Crystals of space group Pmmm compared by mean nearest-neighbour distance and formation energy

The table below lists the mean nearest-neighbour distance and formation energy of 10 crystals of space group Pmmm, all calculated with PBEsol in VASP.

| crystal | mean nearest-neighbour distance (Å) | formation energy (eV/atom) |
|---|---|---|
| HfTiTaNbB8 | 1.99 | -0.935 |
| TiNb3O8 | 2.00 | -2.767 |
| Ba2CaFeO4 | 2.17 | -2.194 |
| TaNb3N4 | 2.18 | -1.182 |
| Si3SnSe8 | 2.46 | -0.091 |
| Y2PCl2F | 2.54 | -2.052 |
| Mn2Ni3Pt3 | 2.57 | -0.238 |
| FeCoPdRh | 2.60 | 0.036 |
| MnNiPdPt | 2.63 | -0.204 |
| AlIn3As4 | 2.82 | 0.053 |

The highest formation energy in the table belongs to AlIn3As4, at 0.053 eV/atom, and the lowest to TiNb3O8, at -2.767 eV/atom. As a general trend, a crystal with a larger mean nearest-neighbour distance tends to have a higher formation energy too. The trend does not hold for Ba2CaFeO4 and HfTiTaNbB8. Although the mean nearest-neighbour distance of Ba2CaFeO4 is larger (2.17 Å against 1.99 Å), its formation energy of -2.194 eV/atom is lower than the -0.935 eV/atom of HfTiTaNbB8. Averaged over the 3 crystals that contain niobium, the formation energy is -1.628 eV/atom. For the remaining crystals it is -0.670 eV/atom. Compare HfTiTaNbB8 and TiNb3O8: their mean nearest-neighbour distances are almost equal, at 1.99 Å and 2.00 Å, whereas their formation energies differ markedly, at -0.935 eV/atom and -2.767 eV/atom.